We calculated the Poisson's ratio, bulk modulus and effective electron mass of 14 crystals that contain germanium with PBEsol in the unnamed plane-wave code. The table reports the results. Whether each of these crystals can actually be made is not settled by such calculations. Some are known only on paper.

| crystal | structure | Poisson's ratio | bulk modulus (GPa) | electron mass (mₑ) |
|---|---|---|---|---|
| Cd2Ge2AsP3 | C2 | 0.287 | 70.07 | 0.05 |
| Mg2GeSnAs4 | I-4 | 0.312 | 53.73 | 0.06 |
| GeSn3O8 | C2/m | 0.290 | 196.59 | 0.18 |
| MgGeAsN | P3m1 | 0.293 | 70.94 | 0.28 |
| Mg2SiGeN4 | Pc | 0.264 | 166.08 | 0.30 |
| ZrGe2SnO8 | P-1 | 0.277 | 235.00 | 0.31 |
| Al2GeSe | I-42d | 0.281 | 60.21 | 0.33 |
| Mg2SiGeO6 | C2/m | 0.289 | 192.08 | 0.35 |
| Ca2SiGeN4 | I-4 | 0.286 | 131.11 | 0.35 |
| HfGeO4 | Pmn2_1 | 0.286 | 223.99 | 0.36 |
| Si7GeC8 | P3m1 | 0.175 | 217.52 | 0.36 |
| SiGeO4 | P2_1 | -0.071 | 15.87 | 0.57 |
| Cs4GeSnCl12 | R-3m | 0.268 | 11.08 | 0.61 |
| Si5GeN8 | I-4 | 0.269 | 250.13 | 0.66 |

As a rule, a higher Poisson's ratio goes with a smaller effective electron mass, though the rule need not hold for every pair. The tendency does not hold for HfGeO4 and Mg2SiGeN4. Although the Poisson's ratio is higher for HfGeO4, at 0.286 compared with 0.264, its effective electron mass of 0.36 mₑ is larger than the 0.30 mₑ of Mg2SiGeN4. Mg2SiGeN4 and Cs4GeSnCl12 have nearly the same Poisson's ratio, 0.264 and 0.268. Their effective electron masses differ clearly, at 0.30 mₑ and 0.61 mₑ. Averaged over the 6 crystals that contain silicon, the Poisson's ratio is 0.202. For the remaining crystals the mean is 0.287. At 0.312, the Poisson's ratio of Mg2GeSnAs4 is the highest in the table. At the other end stands SiGeO4, with -0.071.